### Band gaps of crystals that contain gallium

Here we have 11 crystals that contain gallium, and the table gives their band gaps as we calculate them with PW91 in SIESTA 5.4.2. Before these calculations, we relax the crystal structures with a different method, PBE. We work out the mean atomic mass from the formula, so it isn't a result of the calculations.

| crystal | structure | band gap (eV) | mean atomic mass (u) |
|---|---|---|---|
| GaIn2As3 | Cc | 0.00 | 87.4 |
| GaInTeSe | P4_2/mcm | 0.00 | 97.8 |
| GaMo3 | Pm-3n | 0.00 | 89.4 |
| AlGa2SbP2 | P3m1 | 0.00 | 58.4 |
| Mn2AlGa | Pmmm | 0.00 | 51.6 |
| GaInN2 | R3m | 0.16 | 53.1 |
| AlGa2As3 | Imm2 | 0.75 | 65.2 |
| GaInO3 | R3c | 1.37 | 46.5 |
| GaInO3 | R-3 | 1.38 | 46.5 |
| ScGaN2 | Pmmn | 1.49 | 35.7 |
| Sc3Al2Ga2InO12 | R3 | 3.64 | 31.8 |

Band gap and mean atomic mass tend to pull in opposite directions here: a larger band gap usually comes with a lower mean atomic mass. One exception shows up with AlGa2As3 and Mn2AlGa: AlGa2As3 has the larger band gap (0.75 eV against 0.00 eV), and still its mean atomic mass is higher, 65.2 u against 51.6 u. Among these crystals, 3 contain oxygen. Their band gap averages 2.13 eV, compared with 0.30 eV for the others.